The following data cover 10 crystals of space group R-3m. For each crystal they give the maximum zone-centre phonon frequency without LO shift and minimum optical phonon frequency, calculated with PET-MAD-S 1.6 in UPET 0.3.1.

```
crystal	max. phonon at Γ, no LO shift (cm⁻¹)	min. optical phonon at Γ (cm⁻¹)
Al4GaN5	822.0	131
Hf2Mo2CN3	626.2	87
SnP3	387.8	76
CdPbS2	259.7	60
Ca6As3P	269.1	47
Na6ZnGa2	244.9	46
In2TeSe	127.9	41
BaAu4S6	325.9	41
MgAg4Sb2	159.6	34
Pb6As3P	135.8	-70
```

Crystals with a higher maximum zone-centre phonon frequency without LO shift tend to have a higher minimum optical phonon frequency. One exception concerns BaAu4S6 and CdPbS2. Of the two, BaAu4S6 has the higher maximum zone-centre phonon frequency without LO shift, at 325.9 cm⁻¹ compared with 259.7 cm⁻¹. Its minimum optical phonon frequency of 41 cm⁻¹ is nevertheless lower than the 60 cm⁻¹ found for CdPbS2. Of the crystals listed, Al4GaN5 has the highest maximum zone-centre phonon frequency without LO shift, at 822.0 cm⁻¹. The lowest maximum zone-centre phonon frequency without LO shift belongs to In2TeSe, at 127.9 cm⁻¹. Negative entries in the phonon table stand for imaginary frequencies. An imaginary frequency means that the structure is unstable in the form given.